The table below lists the gap between filled and empty levels and maximum atomic spin moment of 15 germanium vacancies, all calculated with PBE in CP2K 2026.2. The atomic positions and cell shapes had already been relaxed with PBEsol before the present calculations.

```
crystal     crystal structure                                                                  defect  gap between filled and empty levels (eV)  max. spin moment of an atom (μB)
Ge                   P6_3/mmc  Ge vacancy, +1.5% biaxial strain in the (0001) plane, cell of 35 atoms                                      0.00                             0.000
SiGe3                    P3m1                              Ge vacancy (site 8 of 9), cell of 47 atoms                                      0.00                             0.000
Zr3Ge3N8                   R3                                            Ge vacancy, cell of 27 atoms                                      0.21                             0.548
MgGeO3                    R32                                            Ge vacancy, cell of 39 atoms                                      0.00                             0.625
Si2GeN4                 I-42d                                            Ge vacancy, cell of 27 atoms                                      0.00                             0.703
ZrHfTiGeO8                I-4                                            Ge vacancy, cell of 59 atoms                                      0.55                             0.742
Ge2SiN4                 I-42d                                            Ge vacancy, cell of 27 atoms                                      0.00                             0.757
Ge3N4                   I-43d                                            Ge vacancy, cell of 27 atoms                                      0.20                             0.776
ZrHfGe2O8                 I-4                              Ge vacancy (site 2 of 2), cell of 23 atoms                                      0.43                             0.787
SiGe5N8                   I-4                              Ge vacancy (site 2 of 2), cell of 27 atoms                                      0.15                             0.789
Zn2GeO4                 I-42d                                            Ge vacancy, cell of 27 atoms                                      0.42                             0.860
Si3Ge3N8                   Pm                              Ge vacancy (site 1 of 3), cell of 27 atoms                                      0.00                             0.941
TiGeO4                   Cmmm                                            Ge vacancy, cell of 23 atoms                                      0.28                             1.053
Ge3Sn3N8                   Pm                              Ge vacancy (site 1 of 3), cell of 27 atoms                                      0.06                             1.065
GeSnC2                      –                                     Ge vacancy, sheet, cell of 31 atoms                                      0.00                             1.179
```

Taking the 3 crystals that contain zirconium as one group and the rest as another, the mean gap between filled and empty levels comes to 0.40 eV and 0.09 eV. Between the gap between filled and empty levels and the maximum atomic spin moment there is no clear relation in this table.